For 11 films that contain silicon, this entry gives surface energy and work function as obtained from r2SCAN calculations in VASP 6.6.1.

```
crystal,crystal structure,film,surface energy (J/m²),work function (eV)
NiRuSi4(101),P4/mmm,9.5 Å,1.30,5.126
Pt2SiGe(100),Pmn2_1,3.6 Å,0.98,5.007
TiIrSi2(010),Pmc2_1,9.3 Å,1.65,4.788
Pd6Si2Ge(10-10),P-62m,17.0 Å,1.50,4.657
PtRuSiGe(100),P2_1,9.6 Å,0.90,4.616
TiCoSiGe(100),Pmn2_1,7.6 Å,1.49,4.543
W2MoSi6(100),Fmmm,4.5 Å,2.35,4.516
TiSi(110),Pnma,4.7 Å,1.87,4.419
W2MoSi5Ge(010),Cm,6.8 Å,2.27,4.280
ThPd2Si2(100),I4/mmm,4.2 Å,1.68,4.236
TaAlSiC(11-20),R3m,7.6 Å,1.82,4.113
```

In this set the surface energy is highest for W2MoSi6(100) (2.35 J/m²) and lowest for PtRuSiGe(100) (0.90 J/m²). A higher surface energy goes, on the whole, with a smaller work function.

Compared with ThPd2Si2(100), W2MoSi6(100) has a higher surface energy, 2.35 J/m² against 1.68 J/m². Even so, its work function of 4.516 eV is larger than that of ThPd2Si2(100), 4.236 eV. A further exception is NiRuSi4(101): its surface energy of 1.30 J/m² is higher than the 0.90 J/m² of PtRuSiGe(100), yet its work function of 5.126 eV is larger than that of PtRuSiGe(100) (4.616 eV).